The table lists the density of states near the Fermi level, work function and mean nearest-neighbour distance of 9 films with (10-10) faces that contain silicon, calculated with PBEsol in Quantum ESPRESSO.

```
crystal          crystal structure                    film  DOS within 0.2 eV of the Fermi level (states/eV per atom)  work function (eV)  mean nearest-neighbour distance (Å)
SiC(10-10)               NiAs type                   7.4 Å                                                        0.4               6.082                               1.9808
Pt2Si(10-10)                 P-62m                  16.9 Å                                                        0.2               5.217                               2.4104
Co2NiSi6(10-10)              P-3m1                   9.8 Å                                                        0.4               5.022                               2.2712
Pd2Si(10-10)                 P-62m                  16.8 Å                                                        0.2               4.801                               2.4271
NbSiC2(10-10)               P6_3mc                   8.3 Å                                                        0.3               4.775                               1.9216
CrPdSiSb(10-10)                  –  7 Å, Si at the surface                                                        0.6               4.497                               2.5154
Ta2V3Si(10-10)            P6_3/mmc                   4.2 Å                                                        1.5               4.442                               2.4506
CaNi2Si(10-10)            P6_3/mmc                  10.3 Å                                                        0.6               3.618                               2.4274
MgScPtSi(10-10)             P6_3mc                   7.5 Å                                                        0.4               3.339                               2.5675
```

At the extremes of mean nearest-neighbour distance lie MgScPtSi(10-10), with 2.5675 Å, and NbSiC2(10-10), with 1.9216 Å. In most cases, the work function is smaller where the mean nearest-neighbour distance is larger. Pt2Si(10-10) departs from this trend: its mean nearest-neighbour distance of 2.4104 Å exceeds the 1.9216 Å of NbSiC2(10-10), yet its work function of 5.217 eV is larger than the 4.775 eV of NbSiC2(10-10). Although Pt2Si(10-10) and CaNi2Si(10-10) share almost the same mean nearest-neighbour distance (2.4104 Å, 2.4274 Å), their work functions differ clearly, at 5.217 eV and 3.618 eV.